**Films with (100) faces: surface energy and mean nearest-neighbour distance**

We ran r2SCAN calculations in VASP for 13 films with (100) faces, and the table gives their surface energy and mean nearest-neighbour distance.

```
crystal         crystal structure    film  surface energy (J/m²)  mean nearest-neighbour distance (Å)
FeS2(100)                    Pnnm   8.8 Å                    2.0                                 2.14
SnSiO4(100)                Pmn2_1   8.9 Å                    1.4                                 1.80
Cs2PdI6(100)               I4/mmm   4.4 Å                    0.1                                 2.97
La2Sb(100)                 I4/mmm   4.6 Å                    0.9                                 3.23
AlGa4As4P(100)               Imm2   4.0 Å                    0.6                                 2.35
ZrO2(100)                P4_2/nmc   5.4 Å                    1.9                                 2.07
CoPtSiGe(100)              Pmn2_1   5.2 Å                    1.8                                 2.30
OsSb2(100)                   Pnnm  11.9 Å                    2.0                                 2.60
NbO2(100)                    C2/m  12.2 Å                    1.5                                 1.92
WMo3(100)                    C2/m  13.3 Å                    3.1                                 2.68
NbAs2(100)                   C2/m  16.3 Å                    1.6                                 2.62
NiCu2Ag(100)                I-4m2   5.5 Å                    1.6                                 2.55
TaAsP(100)                   C2/m  12.0 Å                    1.7                                 2.55
```

Of all entries, La2Sb(100) has the largest mean nearest-neighbour distance (3.23 Å) and SnSiO4(100) the smallest mean nearest-neighbour distance (1.80 Å). We see no clear relation between the surface energy and the mean nearest-neighbour distance here.